# The lattice parameter c, density and mean nearest-neighbour distance of crystals of space group P3m1 that contain germanium from calculation

The table lists the lattice parameter c, density and mean nearest-neighbour distance of 7 crystals of space group P3m1 that contain germanium, calculated with revPBE in GPAW 26.7.0. Unlike the other columns, the mean atomic mass comes from the formula, not from the calculations.

| crystal | mean atomic mass (u) | c (Å) | density (g/cm³) | mean nearest-neighbour distance (Å) |
|---|---|---|---|---|
| Ge2C | 52.42 | 9.02 | 5.49 | 2.0936 |
| Si2Ge2SnC | 55.36 | 9.49 | 4.50 | 2.2238 |
| SiGe2 | 57.78 | 9.86 | 4.16 | 2.4519 |
| TaSi2Ge2C | 65.73 | 9.05 | 5.81 | 2.2105 |
| Si2Ge2PbC | 70.11 | 9.63 | 5.43 | 2.2417 |
| SiGePb2C4 | 70.39 | 11.55 | 7.75 | 2.0390 |
| Ge2Sn | 87.99 | 10.60 | 5.11 | 2.6093 |

- The smallest lattice parameter c, 9.02 Å, belongs to Ge2C, and the largest, 11.55 Å, to SiGePb2C4.
- Ordered by mean atomic mass, the crystals fall roughly into the same order of lattice parameter c.
- The trend does not hold for TaSi2Ge2C relative to Si2Ge2SnC. The mean atomic mass is higher for TaSi2Ge2C (65.73 u) than for Si2Ge2SnC (55.36 u), while the lattice parameter c is smaller for TaSi2Ge2C (9.05 Å) than for Si2Ge2SnC (9.49 Å).